Below are 14 films with (11-20) faces with their band gap, surface energy and electron affinity, each calculated in GPAW using PBE.

| crystal | crystal structure | film | band gap (eV) | surface energy (J/m²) | electron affinity (eV) |
|---|---|---|---|---|---|
| B2PN(11-20) | P3m1 | 7.2 Å | 1.0 | −0.1 | 3.904 |
| RbAsF6(11-20) | R-3 | 3.9 Å | 5.4 | 0.1 | 3.762 |
| CsRbI2(11-20) | R-3m | 13.5 Å | 3.4 | 0.1 | 1.779 |
| CdPbTe2(11-20) | R-3m | 9.0 Å | 0.7 | 0.1 | 4.062 |
| ZnHgS2(11-20) | P3m1 | 6.0 Å | 1.8 | 0.2 | 4.213 |
| Al2BiAs(11-20) | P3m1 | 12.8 Å | 0.7 | 0.3 | 3.776 |
| InAlSb2(11-20) | R3m | 4.5 Å | 1.2 | 0.4 | 3.766 |
| AlIn2SbAs2(11-20) | P3m1 | 8.7 Å | 1.0 | 0.4 | 3.946 |
| SrMg2Bi2(11-20) | P-3m1 | 9.7 Å | 0.7 | 0.5 | 3.346 |
| CaAl2SiPb(11-20) | P3m1 | 4.3 Å | 0.7 | 0.6 | 3.518 |
| Al2AsP(11-20) | P3m1 | 9.9 Å | 1.7 | 0.7 | 3.890 |
| AlGa2AsP2(11-20) | P3m1 | 7.8 Å | 1.3 | 0.7 | 4.112 |
| BaMgC2O6(11-20) | R-3m | 7.6 Å | 3.8 | 0.7 | 2.552 |
| MgSnN2(11-20) | P3m1 | 3.5 Å | 1.2 | 1.1 | 4.292 |

The band gap and the electron affinity show no clear relation here.